**Crystals that contain phosphorus: formation energy, effective electron mass and density**

The table below lists the formation energy, effective electron mass and density of 7 crystals that contain phosphorus, all calculated with MS2 in VASP 6.6.1.

\begin{tabular}{lrrrr}
\hline
crystal & structure & formation energy (eV/atom) & electron mass (mₑ) & density (g/cm³) \\
\hline
CaP2C & R-3m & -0.0323 & 0.714 & 1.748 \\
Al2AsP & R3m & -0.6721 & 0.326 & 3.070 \\
Al3SbAsP & Cm & -0.4923 & 0.331 & 3.566 \\
Al3InSbP3 & Pmm2 & -0.4397 & 0.306 & 3.594 \\
AlInP2 & P-4m2 & -0.4683 & 0.306 & 3.700 \\
GaInP2 & P-4m2 & -0.2934 & 0.108 & 4.499 \\
In4SbP3 & P-43m & -0.1395 & 0.038 & 5.038 \\
\hline
\end{tabular}

Of all the crystals in the table, CaP2C has the largest effective electron mass, at 0.714 mₑ, and In4SbP3 has the smallest, at 0.038 mₑ. There is a general tendency in the table for a higher density to go along with a smaller effective electron mass. One exception is Al3SbAsP. Its density of 3.566 g/cm³ is higher than the 3.070 g/cm³ of Al2AsP, but its effective electron mass, at 0.331 mₑ, is larger than that of Al2AsP, at 0.326 mₑ. Of the crystals in the table, 4 contain indium. Their mean effective electron mass is 0.190 mₑ, against 0.457 mₑ for the others.